## Crystals of three elements: volume per atom, linear thermal expansion coefficient at 300 K, transverse speed of sound and Grüneisen parameter

Here we look at 8 crystals of three elements. For each one, the table gives the volume per atom, linear thermal expansion coefficient at 300 K, transverse speed of sound and Grüneisen parameter, calculated with PET-OMAD-S using UPET.

| crystal | structure | volume per atom (Å³) | linear thermal expansion at 300 K (×10⁻⁶/K) | transverse speed of sound (km/s) | Grüneisen parameter at 300 K |
|---|---|---|---|---|---|
| LiAg3Br4 | Pm-3m | 22.503 | 31 | 1.34 | 2.3 |
| TaCo2Ir | P4/mmm | 12.677 | 6 | 3.15 | 1.7 |
| Al3InN4 | Pm | 11.625 | 4 | 4.55 | 0.9 |
| ScIn3N4 | Pm-3m | 12.268 | 10 | 3.78 | 2.0 |
| MgNi3B | Pm-3m | 11.147 | 11 | 3.14 | 1.6 |
| Zr2AlB6 | R-3m | 9.652 | 5 | 5.80 | 1.2 |
| TiCoSi | Pnma | 12.629 | 8 | 3.99 | 1.5 |
| Sr2BrN | R-3m | 23.743 | 18 | 2.48 | 1.6 |

As a rule, crystals with a larger linear thermal expansion coefficient at 300 K have a lower transverse speed of sound, though the rule does not hold in every case. We can see an exception when we compare ScIn3N4 with TaCo2Ir. ScIn3N4 has the larger linear thermal expansion coefficient at 300 K (10 ×10⁻⁶/K against 6 ×10⁻⁶/K), and yet its transverse speed of sound of 3.78 km/s is higher than the 3.15 km/s of TaCo2Ir. Among these crystals, the transverse speed of sound is highest for Zr2AlB6, where it reaches 5.80 km/s. It is lowest for LiAg3Br4, at 1.34 km/s.